## Densities of states near the Fermi level of crystals that contain silicon

Calculated values of densities of states near the Fermi level for 20 crystals that contain silicon follow. Method: BLYP. Program: SIESTA. The structures used here are those relaxed with PBEsol. The formula, not the calculation, gives the mean atomic mass.

| crystal | structure | DOS within 0.2 eV of the Fermi level (states/eV per atom) | mean atomic mass (u) |
|---|---|---|---|
| CoNiSi4 | P4/mmm | 0.19 | 38.3 |
| VSi2 | P6_422 | 0.58 | 35.7 |
| Co2Pd2SiGe | P-6m2 | 0.76 | 71.9 |
| ZrTiSi2 | Pmc2_1 | 0.30 | 48.8 |
| VW3Si4 | Pmm2 | 0.48 | 89.4 |
| Ni2RuSi6 | P-3m1 | 0.25 | 43.0 |
| TiNbSi4 | Amm2 | 0.41 | 42.2 |
| NiPdSiGe | Pmn2_1 | 0.30 | 66.5 |
| SiC | Pm | 0.23 | 20.0 |
| ZrW3Si4 | Pmm2 | 0.42 | 94.4 |
| Pd2Ir2SiGe | P-6m2 | 0.51 | 116.3 |
| YFe2Si2 | I4/mmm | 0.86 | 51.4 |
| Ni2Pd2SiGe | P-6m2 | 0.56 | 71.8 |
| NiMoSi | half-Heusler | 1.12 | 60.9 |
| Pd2SiGe | P2_1 | 0.29 | 78.4 |
| NiPd2PtSi4 | Pm | 0.26 | 72.4 |
| Ti2Si3Ge | C2 | 0.36 | 42.1 |
| CoIrSi4 | P4/mmm | 0.34 | 60.6 |
| ZrTiSi2 | P2_1/m | 0.30 | 48.8 |
| PtSi | Pnma | 0.22 | 111.6 |

Knowing the density of states near the Fermi level says little here about the mean atomic mass.